Crystals that contain tin and their calculated density of states near the Fermi level and formation energy

What you see in the table are the density of states near the Fermi level and formation energy of 15 crystals that contain tin, calculated with r2SCAN+D3(BJ) using VASP. Keep in mind that the mean atomic mass comes from the formula, not from the calculations.

| crystal | mean atomic mass (u) | DOS within 0.2 eV of the Fermi level (states/eV per atom) | formation energy (eV/atom) |
|---|---|---|---|
| Ta2SnSe4S2 (P3m1) | 96 | 0.5 | −0.69 |
| Si2Sn (P6/mmm) | 58 | 0.5 | 0.55 |
| SnTe2 (CdI2 type) | 125 | 0.5 | −0.14 |
| Sn2TeSe3 (P3m1) | 100 | 0.5 | −0.13 |
| SiSnN2 (P-6m2) | 44 | 0.5 | 0.52 |
| Si2Sn (I4/mmm) | 58 | 0.4 | 0.53 |
| TaSnS4 (P2/m) | 71 | 0.4 | −0.86 |
| CdCu2SnO4 (I4mm) | 53 | 0.4 | −0.87 |
| CuSnO2 (P4/nmm) | 54 | 0.4 | −0.98 |
| ReSnSeS3 (P3m1) | 80 | 0.4 | −0.24 |
| ZrTaSnSe6 (P3m1) | 96 | 0.3 | −0.94 |
| AgAu2Sn (Amm2) | 155 | 0.3 | −0.04 |
| ZnSnN2 (P-6m2) | 53 | 0.2 | 0.67 |
| Hg2SnPbO5 (P3m1) | 90 | 0.2 | −0.82 |
| SnP (R3m) | 75 | 0.0 | 0.03 |

Of all the crystals here, ZnSnN2 has the highest formation energy, at 0.67 eV/atom, and CuSnO2 has the lowest, at −0.98 eV/atom. In this table there is no clear connection between the formation energy and the mean atomic mass. A quick split helps here: the 3 crystals that contain silicon come to 0.53 eV/atom in mean formation energy, the others to −0.42 eV/atom.